# Net spin moment per atom, density of states near the Fermi level, degree of spin polarisation near the Fermi level and density computed for crystals of space group P4/mmm

The following table gives calculated net spin moment per atom, density of states near the Fermi level, degree of spin polarisation near the Fermi level and density for 10 crystals of space group P4/mmm. The calculations used PBEsol and were carried out with VASP 6.6.1.

| crystal | net moment per atom (μB) | DOS within 0.2 eV of the Fermi level (states/eV per atom) | degree of spin polarisation (%) | density (g/cm³) |
|---|---|---|---|---|
| LaMnAu2 | 1.03 | 0.7 | 23 | 12.19 |
| CoNi2PtMo4 | 0.13 | 0.8 | 4 | 11.82 |
| Fe6PtGe | 1.71 | 0.8 | 10 | 10.58 |
| TiTaPb2O6 | 0.06 | 0.3 | 16 | 9.72 |
| Mn3Cu5Ag2 | 1.09 | 0.6 | 54 | 8.83 |
| TiMnPb2O6 | 0.30 | 0.2 | 94 | 8.77 |
| Mn6ZnInC2 | 0.99 | 1.0 | 40 | 7.93 |
| Pr2MgSnO6 | 0.40 | 1.8 | 100 | 6.99 |
| BaCr2Sb2S | 1.15 | 0.5 | 43 | 6.12 |
| Ca2CoAg | 0.16 | 1.0 | 63 | 4.80 |

Across the table, the density mostly falls as the degree of spin polarisation near the Fermi level rises, though not in every case. TiMnPb2O6 and BaCr2Sb2S run against the tendency: with a degree of spin polarisation near the Fermi level of 94 % against 43 %, TiMnPb2O6 has the higher degree of spin polarisation near the Fermi level, whereas its density, 8.77 g/cm³ against 6.12 g/cm³, is higher. Within the table, the density is highest for LaMnAu2, at 12.19 g/cm³, and lowest for Ca2CoAg, at 4.80 g/cm³.